This table lists the band gap, ionisation energy and electron affinity of 11 films that contain oxygen, which I calculated with HSE06@PBE in GPAW 26.7.0. Before these calculations, the crystal structures were relaxed with PBEsol.

| crystal | crystal structure | film | band gap (eV) | ionisation energy (eV) | electron affinity (eV) |
|---|---|---|---|---|---|
| NaYSO(11-20) | P3m1 | 6.4 Å | 3.72 | 5.565 | 1.85 |
| Li4TaAlO6(010) | Amm2 | 10.3 Å | 5.23 | 6.387 | 1.15 |
| TeO2(010) | P2_12_12_1 | 4.9 Å | 4.50 | 6.719 | 2.22 |
| HfO2(001) | I4_1/amd | 13.1 Å | 5.42 | 7.117 | 1.70 |
| MgZn3O4(010) | Cm | 8.1 Å | 3.48 | 7.334 | 3.85 |
| BAsO4(100) | I-4 | 4.5 Å | 4.69 | 7.726 | 3.04 |
| SnSiO4(100) | Pmn2_1 | 8.9 Å | 2.23 | 7.774 | 5.54 |
| SiGeO4(010) | Pc | 15.3 Å | 3.44 | 8.015 | 4.57 |
| CdSO4(100) | Pmn2_1 | 6.5 Å | 4.87 | 8.948 | 4.08 |
| SnO2(100) | P4_2/mnm | 4.8 Å | 3.26 | 9.340 | 6.08 |
| GaPO4(100) | I-4 | 4.9 Å | 4.88 | 9.570 | 4.69 |

The band gap ranges from 2.23 eV for SnSiO4(100) up to 5.42 eV for HfO2(001). I see a tendency for crystals with a larger electron affinity to have a smaller band gap, with some exceptions. Compare GaPO4(100) with NaYSO(11-20). With 4.69 eV against 1.85 eV, GaPO4(100) has a larger electron affinity, yet its band gap of 4.88 eV is larger than the 3.72 eV of NaYSO(11-20).